# Computed mean nearest-neighbour distance and density of states near the Fermi level of selected crystals that contain silicon

The data set contains 10 crystals that contain silicon. For each, the mean nearest-neighbour distance and density of states near the Fermi level were calculated with LDA, using VASP.

```
crystal              mean nearest-neighbour distance (Å)  DOS within 0.2 eV of the Fermi level (states/eV per atom)
CoNi2PtSi4 (Pm)                                   2.2778                                                       0.27
Ni4Si3Ge (Pm)                                     2.2611                                                       0.27
Ru6SiGe (R-3m)                                    2.4543                                                       1.13
Ti3Ir3Si2Ge (P-62m)                               2.4769                                                       0.70
PtSi (Pnma)                                       2.4134                                                       0.23
ZrSi (Cmmm)                                       2.7248                                                       0.46
ZrTiTa2Si4 (Pmm2)                                 2.5978                                                       0.49
CoPd3Si2Ge2 (Pm)                                  2.3754                                                       0.29
CdSiAs2 (P3m1)                                    2.3948                                                       0.38
ZnSiAs2 (P3m1)                                    2.3514                                                       0.21
```

The mean nearest-neighbour distance ranges from 2.2611 Å for Ni4Si3Ge to 2.7248 Å for ZrSi. A larger mean nearest-neighbour distance goes, for most of the crystals, with a higher density of states near the Fermi level. One case that departs from this is ZrSi, whose mean nearest-neighbour distance of 2.7248 Å exceeds the 2.4543 Å of Ru6SiGe, while its density of states near the Fermi level of 0.46 states/eV per atom is lower than the 1.13 states/eV per atom of Ru6SiGe.